## Results for crystals that contain zinc: maximum zone-centre phonon frequency without LO shift and minimum optical phonon frequency

The table below lists the maximum zone-centre phonon frequency without LO shift and minimum optical phonon frequency of 14 crystals that contain zinc, calculated with PET-OMat-S+D3(BJ) in UPET 0.3.1.

| crystal | max. phonon at Γ, no LO shift (cm⁻¹) | min. optical phonon at Γ (cm⁻¹) |
|---|---|---|
| Cs2ZnPbBr6 (I4/m) | 170.81 | 12.3 |
| ZnIn2S4 (P6_3mc) | 368.02 | 18.8 |
| Zn2HgTe3 (P3m1) | 186.43 | 22.2 |
| ZnSnS3 (P3m1) | 392.30 | 30.0 |
| Zn7Se2S5 (R3m) | 336.29 | 32.8 |
| ZnCdBrN (R3m) | 325.91 | 36.7 |
| Zn2GaAgSe4 (I-42m) | 248.49 | 37.0 |
| ZnCdTeSe (Pmm2) | 185.53 | 41.4 |
| ZnCdSeS (P3m1) | 297.33 | 44.2 |
| ZnGaCuSe3 (Cm) | 261.74 | 51.9 |
| ZnCdCl4 (P2/m) | 246.31 | 53.6 |
| ZnCu2GeSe4 (I-4) | 256.39 | 53.8 |
| KZnP (P6_3/mmc) | 325.62 | 61.9 |
| TiZnO3 (Pna2_1) | 757.98 | 83.5 |

At 83.5 cm⁻¹, the minimum optical phonon frequency of TiZnO3 is the highest in the set. At the other end, Cs2ZnPbBr6 has a minimum optical phonon frequency of 12.3 cm⁻¹. Sorting by minimum optical phonon frequency does not bring the maximum zone-centre phonon frequency without LO shift into any recognisable order.

Calculations of this kind do not show whether all of these crystals can be made, and some of them exist only on paper.